**Table of effective electron masses for crystals that contain lanthanum**

The table lists the effective electron masses of 11 crystals that contain lanthanum, calculated with LDA in VASP 6.6.1. The structures used here are those obtained by relaxation with PBE. The mean atomic mass follows directly from each formula and is not a calculated quantity.

| crystal | structure | mean atomic mass (u) | electron mass (mₑ) |
|---|---|---|---|
| LaScO3 | P6_3/mmc | 46 | 1.005 |
| LaYSc2O6 | P-3m1 | 41 | 0.961 |
| LaYSc2O6 | R32 | 41 | 0.842 |
| LaYH2O2 | P4/nmm | 44 | 0.805 |
| La2YAlO6 | P4/mmm | 49 | 0.686 |
| NaLaZr2O6 | P4/mmm | 44 | 0.597 |
| LaY7H8O8 | P4mm | 37 | 0.565 |
| La3Sc2InN6 | P3m1 | 59 | 0.535 |
| La3YAl4O12 | Im-3m | 40 | 0.526 |
| LaY3Al4O12 | Im-3m | 35 | 0.480 |
| LaNbPb2O6 | Pmm2 | 74 | 0.400 |

- At the two ends of the range in effective electron mass stand LaScO3, with 1.005 mₑ, and LaNbPb2O6, with 0.400 mₑ.
- No clear relation between effective electron mass and mean atomic mass is apparent in this table.
- With almost equal effective electron masses, 0.535 mₑ for La3Sc2InN6 and 0.526 mₑ for La3YAl4O12, the two crystals still differ markedly in mean atomic mass: 59 u against 40 u.